# Density and band gap for crystals of space group P-43m

The table holds calculated density and band gap. It covers 9 crystals of space group P-43m. The method is optB88-vdW, and the program is VASP.

| crystal | density (g/cm³) | band gap (eV) |
|---|---|---|
| Hf3SnO8 | 9.71 | 3.841 |
| B4PN3 | 3.26 | 1.999 |
| Al4PN3 | 2.94 | 0.000 |
| In4PN3 | 6.04 | 0.000 |
| Cu4ICl3 | 4.68 | 0.632 |
| Mg4TeSe3 | 3.39 | 2.128 |
| Si7C | 2.46 | 0.000 |
| Hg4TeSe3 | 7.55 | 0.000 |
| Ga4PN3 | 5.31 | 0.000 |

The density ranges from 2.46 g/cm³ for Si7C to 9.71 g/cm³ for Hf3SnO8. Sorting by density gives no clear order in band gap.